Computed values of band gaps for crystals of three elements

For 12 crystals of three elements, the band gaps were calculated with HSE03 in VASP 6.6.1, and the results are collected in the following table. Prior to these calculations, the structures had been relaxed with PBEsol. It should be borne in mind that the mean atomic mass is determined by the chemical formula alone and was not calculated.

| crystal | structure | band gap (eV) | mean atomic mass (u) |
|---|---|---|---|
| ZrSiO4 | Cmmm | 2.8 | 31 |
| AlCuS2 | I-42d | 2.9 | 39 |
| HfTiO4 | P2_1/m | 4.9 | 48 |
| Zn3Cd2S5 | R3m | 2.4 | 58 |
| Ga4As3P | P-43m | 1.5 | 67 |
| Zr2As2S | P6_3/mmc | 0.0 | 73 |
| Mg3HgTe4 | P-43m | 1.8 | 98 |
| GaInSb2 | P-4m2 | 0.3 | 107 |
| Mg2CdBi2 | P-3m1 | 0.0 | 116 |
| KHgSb | P6_3/mmc | 0.0 | 120 |
| InAuSb2 | P-4m2 | 0.0 | 139 |
| LuPtSb | half-Heusler | 0.4 | 164 |

As a rule, though not without exceptions, the crystals with the larger band gaps are those with the lower mean atomic masses. The tendency does not hold for LuPtSb and Zr2As2S. Here LuPtSb has the larger band gap (0.4 eV, against 0.0 eV for Zr2As2S), but its mean atomic mass, 164 u, is higher than the 73 u found for Zr2As2S. Another deviation is observed for HfTiO4 and ZrSiO4. Of the two, the larger band gap belongs to HfTiO4, at 4.9 eV against 2.8 eV, whereas the mean atomic mass of HfTiO4 is higher, at 48 u against 31 u.